Crystals that contain copper: minimum direct gaps

Collected here are 10 crystals that contain copper together with their minimum direct gaps, as calculated in VASP 6.6.1 with r2SCANh. The geometries were taken from an earlier relaxation with PBE, a method different from the one used here. The column with the mean atomic mass comes from the formula of each crystal, not from the calculations.

```
crystal   structure  mean atomic mass (u)  minimum direct gap (eV)
CeCuSnH       P-3m1                 80.85                     0.61
LaCuSeO      P4/nmm                 74.36                     2.67
CuAgCl2         R3m                 60.58                     1.49
KCuTe2H2         Pm                 59.98                     1.83
InCuO2     P6_3/mmc                 52.59                     1.98
CuCl       wurtzite                 49.50                     1.87
Cu2O          Pn-3m                 47.70                     1.56
GaCuO2     P6_3/mmc                 41.32                     3.01
CuScO2     P6_3/mmc                 35.12                     3.45
AlCuO2     P6_3/mmc                 30.63                     3.77
```

On the whole, the minimum direct gap is smaller where the mean atomic mass is higher, although the rule is not strict. Not every pair fits, however. Compared with Cu2O, LaCuSeO has the higher mean atomic mass, 74.36 u against 47.70 u, and still its minimum direct gap of 2.67 eV is larger than the 1.56 eV of Cu2O. Along the series AlCuO2 3.77 eV, GaCuO2 3.01 eV, InCuO2 1.98 eV, in which a single element moves down its group, the minimum direct gap falls at each step. Among these crystals, CeCuSnH has the smallest minimum direct gap, 0.61 eV, and AlCuO2 the largest, 3.77 eV. The 6 crystals that contain oxygen have a mean minimum direct gap of 2.74 eV, against 1.45 eV for the others.